Computed density of states near the Fermi level, degree of spin polarisation near the Fermi level and maximum atomic spin moment of crystals that contain vanadium

For 10 crystals that contain vanadium I ran optB86b-vdW calculations in VASP. The table gives the resulting density of states near the Fermi level, degree of spin polarisation near the Fermi level and maximum atomic spin moment. All structures had been relaxed with PBE+D3(BJ) first.

```json
[
  {"crystal": "VTe2", "structure": "CdI2 type", "DOS within 0.2 eV of the Fermi level (states/eV per atom)": 0.7, "degree of spin polarisation (%)": 2, "max. spin moment of an atom (μB)": 0.63},
  {"crystal": "VSbSe4", "structure": "P2/m", "DOS within 0.2 eV of the Fermi level (states/eV per atom)": 0.6, "degree of spin polarisation (%)": 42, "max. spin moment of an atom (μB)": 0.68},
  {"crystal": "HfVSe4", "structure": "C2/m", "DOS within 0.2 eV of the Fermi level (states/eV per atom)": 0.5, "degree of spin polarisation (%)": 69, "max. spin moment of an atom (μB)": 1.18},
  {"crystal": "V2Se3S", "structure": "P3m1", "DOS within 0.2 eV of the Fermi level (states/eV per atom)": 0.5, "degree of spin polarisation (%)": 26, "max. spin moment of an atom (μB)": 0.81},
  {"crystal": "VSnSeS3", "structure": "P3m1", "DOS within 0.2 eV of the Fermi level (states/eV per atom)": 0.5, "degree of spin polarisation (%)": 72, "max. spin moment of an atom (μB)": 1.17},
  {"crystal": "VAlSe4", "structure": "P2/m", "DOS within 0.2 eV of the Fermi level (states/eV per atom)": 0.4, "degree of spin polarisation (%)": 31, "max. spin moment of an atom (μB)": 0.32},
  {"crystal": "VWTe2S2", "structure": "P-6m2", "DOS within 0.2 eV of the Fermi level (states/eV per atom)": 0.4, "degree of spin polarisation (%)": 32, "max. spin moment of an atom (μB)": 0.68},
  {"crystal": "VWS4", "structure": "P-6m2", "DOS within 0.2 eV of the Fermi level (states/eV per atom)": 0.3, "degree of spin polarisation (%)": 33, "max. spin moment of an atom (μB)": 0.65},
  {"crystal": "VSn2Se2S4", "structure": "P3m1", "DOS within 0.2 eV of the Fermi level (states/eV per atom)": 0.3, "degree of spin polarisation (%)": 80, "max. spin moment of an atom (μB)": 1.19},
  {"crystal": "VWTe2Se2", "structure": "P3m1", "DOS within 0.2 eV of the Fermi level (states/eV per atom)": 0.3, "degree of spin polarisation (%)": 33, "max. spin moment of an atom (μB)": 0.76}
]
```

VSn2Se2S4 has the largest maximum atomic spin moment in the table, 1.19 μB. VAlSe4 has the smallest, 0.32 μB. Where the degree of spin polarisation near the Fermi level is higher, the maximum atomic spin moment is mostly larger as well. Compare VWS4 and V2Se3S. The degree of spin polarisation near the Fermi level of VWS4 is higher (33 % against 26 %), but its maximum atomic spin moment, 0.65 μB, is smaller than that of V2Se3S, 0.81 μB.